None of the numbers in this table were measured. They are the lattice parameter c, Poisson's ratio and shear modulus of 9 crystals of space group C222, computed with PBE in the unnamed code.

| crystal | c (Å) | Poisson's ratio | shear modulus (GPa) |
|---|---|---|---|
| WMo2Sn6 | 7.50 | 0.265 | 70.0 |
| W2MoSn6 | 7.51 | 0.274 | 68.4 |
| TiSn3O8 | 5.61 | 0.355 | 48.6 |
| Ti3SnO8 | 5.43 | 0.371 | 48.2 |
| Zr3TiO8 | 5.62 | 0.388 | 42.2 |
| Zr3HfO8 | 5.70 | 0.389 | 41.7 |
| AlGa4InAs6 | 5.81 | 0.242 | 37.1 |
| In6AsP5 | 6.00 | 0.277 | 30.2 |
| Cd6TeSeS4 | 6.09 | 0.350 | 16.0 |

The highest Poisson's ratio belongs to Zr3HfO8 (0.389), while AlGa4InAs6 has the lowest (0.242). As a rule of thumb, the lattice parameter c runs against the Poisson's ratio here. A crystal whose Poisson's ratio is higher mostly has a lattice parameter c that is smaller. Compare W2MoSn6 and AlGa4InAs6: the Poisson's ratio is higher for W2MoSn6 (0.274, against 0.242), while the lattice parameter c is larger (7.51 Å, against 5.81 Å). Compare W2MoSn6 and In6AsP5. Their Poisson's ratio hardly differs, at 0.274 and 0.277, while their lattice parameter c is clearly apart, at 7.51 Å and 6.00 Å. The 4 crystals that contain oxygen have a mean Poisson's ratio of 0.376, while the rest average 0.282.